Calculated minimum direct gaps of crystals of space group C2/c

Below are the minimum direct gaps of 14 crystals of space group C2/c. These were computed, not measured. We used PBE as run in CP2K. The geometries came from an earlier relaxation with PBEsol. Unlike the other columns, the mean atomic mass was not computed. It was derived from the formula.

```
crystal,mean atomic mass (u),minimum direct gap (eV)
CaZnSi2O6,25.76,4.35
LaTaO4,63.98,4.18
ScTaO4,48.32,3.87
LaNbO4,49.30,3.77
Mg2Te3O8,43.03,3.42
Zn2Te3O8,49.35,3.25
SrTe2C2N2,56.41,2.28
RbSbO2,59.81,2.17
Pb2TeO5,77.75,2.17
Ce3ZrO8,53.30,2.09
CsReN2F2,64.19,1.21
Pb2TeS5,87.79,0.87
Pb2TeSe5,117.11,0.51
KFeTe2,87.54,0.38
```

The largest minimum direct gap belonged to CaZnSi2O6. It came to 4.35 eV. The smallest belonged to KFeTe2, at 0.38 eV. Minimum direct gap and mean atomic mass tended to move in opposite directions. A larger minimum direct gap usually came with a lower mean atomic mass. Compare LaTaO4 with Zn2Te3O8. The minimum direct gap of LaTaO4 was 4.18 eV, that of Zn2Te3O8 was 3.25 eV. The mean atomic mass came to 63.98 u and 49.35 u. So the mean atomic mass of LaTaO4 was higher, against the tendency. The mean minimum direct gap was 3.25 eV for the 9 crystals that contain oxygen. It was 1.05 eV for all other crystals.